## Band gap and mean nearest-neighbour distance of films that contain sulfur

Below are 15 films that contain sulfur. For each, the table gives band gap and mean nearest-neighbour distance, calculated with r2SCAN in VASP 6.6.1.

```json
[
  {"crystal": "MgPbSeS(11-20)", "crystal structure": "P-6m2", "film": "9.9 Å", "band gap (eV)": 1.40, "mean nearest-neighbour distance (Å)": 2.6605},
  {"crystal": "NaYbS2(11-20)", "crystal structure": "R-3m", "film": "7.7 Å", "band gap (eV)": 3.01, "mean nearest-neighbour distance (Å)": 2.6192},
  {"crystal": "CdPbSeS(10-10)", "crystal structure": "P6_3mc", "film": "3.6 Å", "band gap (eV)": 1.71, "mean nearest-neighbour distance (Å)": 2.6096},
  {"crystal": "MgHg2Te2S(11-20)", "crystal structure": "P3m1", "film": "6.7 Å", "band gap (eV)": 1.37, "mean nearest-neighbour distance (Å)": 2.6026},
  {"crystal": "Cd5TeSe2S2(100)", "crystal structure": "I-4m2", "film": "4.3 Å", "band gap (eV)": 1.89, "mean nearest-neighbour distance (Å)": 2.5476},
  {"crystal": "ReTeS(001)", "crystal structure": "F-43m", "film": "15.0 Å", "band gap (eV)": 0.00, "mean nearest-neighbour distance (Å)": 2.4752},
  {"crystal": "HgPbS2(11-20)", "crystal structure": "R3m", "film": "4.1 Å", "band gap (eV)": 2.18, "mean nearest-neighbour distance (Å)": 2.4372},
  {"crystal": "GaInTeS2(010)", "crystal structure": "Imm2", "film": "7.5 Å", "band gap (eV)": 2.27, "mean nearest-neighbour distance (Å)": 2.4311},
  {"crystal": "NaCrS2(11-20)", "crystal structure": "R-3m", "film": "5.3 Å", "band gap (eV)": 0.15, "mean nearest-neighbour distance (Å)": 2.4102},
  {"crystal": "MgCdS2(11-20)", "crystal structure": "P3m1", "film": "4.1 Å", "band gap (eV)": 3.40, "mean nearest-neighbour distance (Å)": 2.3928},
  {"crystal": "HfTiS4(010)", "crystal structure": "Pc", "film": "12.4 Å", "band gap (eV)": 1.20, "mean nearest-neighbour distance (Å)": 2.3892},
  {"crystal": "Zn3SeS2(010)", "crystal structure": "Imm2", "film": "17.3 Å", "band gap (eV)": 2.46, "mean nearest-neighbour distance (Å)": 2.3240},
  {"crystal": "OsS2(100)", "crystal structure": "Pnnm", "film": "13.5 Å", "band gap (eV)": 0.00, "mean nearest-neighbour distance (Å)": 2.2609},
  {"crystal": "CuAgS(010)", "crystal structure": "Pnma", "film": "4.0 Å", "band gap (eV)": 2.59, "mean nearest-neighbour distance (Å)": 2.2356},
  {"crystal": "FeS2(100)", "crystal structure": "Pnnm", "film": "11.0 Å", "band gap (eV)": 0.00, "mean nearest-neighbour distance (Å)": 2.1600}
]
```

In this table, band gap and mean nearest-neighbour distance show no clear relation. Of all the crystals here, MgPbSeS(11-20) has the largest mean nearest-neighbour distance. Its value is 2.6605 Å. The smallest mean nearest-neighbour distance is that of FeS2(100), 2.1600 Å.